Listed are 15 strontium-doped crystals that contain oxygen with their distance to the site's neighbours, change in volume per atom and maximum gap near the Fermi level, as calculated by PBEsol in VASP.

| crystal | crystal structure | defect | mean distance to neighbours (Å) | change in volume (%) | max. gap near the Fermi level (eV) |
|---|---|---|---|---|---|
| Sc2Si2O7 | C2/m | Sr-doped, cell of 33 atoms | 2.509 | 3.447 | 4.5 |
| LuYO3 | P-3m1 | Sr-doped, cell of 30 atoms | 2.514 | 2.958 | 4.3 |
| Y2Si2O7 | C2/m | Sr-doped, cell of 33 atoms | 2.510 | 2.485 | 4.8 |
| La2TaNbO8 | C2 | Sr-doped, cell of 24 atoms | 2.541 | 0.685 | 3.7 |
| LaCuO2 | R-3m | Sr-doped, cell of 32 atoms | 2.520 | 0.394 | 2.5 |
| LaMg2TaO6 | R-3 | Sr-doped, cell of 40 atoms | 2.458 | 0.291 | 4.2 |
| KLiTa2O6 | R3 | Sr-doped, cell of 40 atoms | 2.750 | 0.245 | 2.5 |
| LaYAl2O6 | Imm2 | Sr-doped, cell of 40 atoms | 2.692 | 0.000 | 4.3 |
| LaAlO3 | R-3c | Sr-doped, cell of 40 atoms | 2.712 | −0.039 | 4.0 |
| Ba2ZrHfO6 | P4/mmm | Sr-doped, cell of 30 atoms | 2.918 | −0.595 | 3.3 |
| Ba2TiPbO6 | Fm-3m | Sr-doped, cell of 30 atoms | 2.886 | −0.825 | 1.6 |
| K2NiO2 | I4/mmm | Sr-doped, −1% biaxial strain in the (001) plane, cell of 25 atoms | 2.515 | −1.009 | 0.6 |
| KNbO3 | R3m | Sr-doped, cell of 35 atoms | 2.772 | −1.075 | 1.7 |
| BaTiO3 | Amm2 | Sr-doped, cell of 30 atoms | 2.793 | −1.408 | 2.1 |
| KClO3 | R3m | Sr-doped, cell of 35 atoms | 2.697 | −3.269 | 4.6 |

Values of the distance to the site's neighbours range from 2.458 Å for Sr-doped LaMg2TaO6 to 2.918 Å for Sr-doped Ba2ZrHfO6. A larger change in volume per atom mostly goes with a smaller distance to the site's neighbours. One departure from this is found for Sr-doped KLiTa2O6 compared with Sr-doped K2NiO2. The change in volume per atom is larger for Sr-doped KLiTa2O6 (0.245 % against −1.009 %), but the distance to the site's neighbours is larger (2.750 Å against 2.515 Å). The 3 crystals that contain barium have a mean distance to the site's neighbours of 2.866 Å, the others one of 2.599 Å.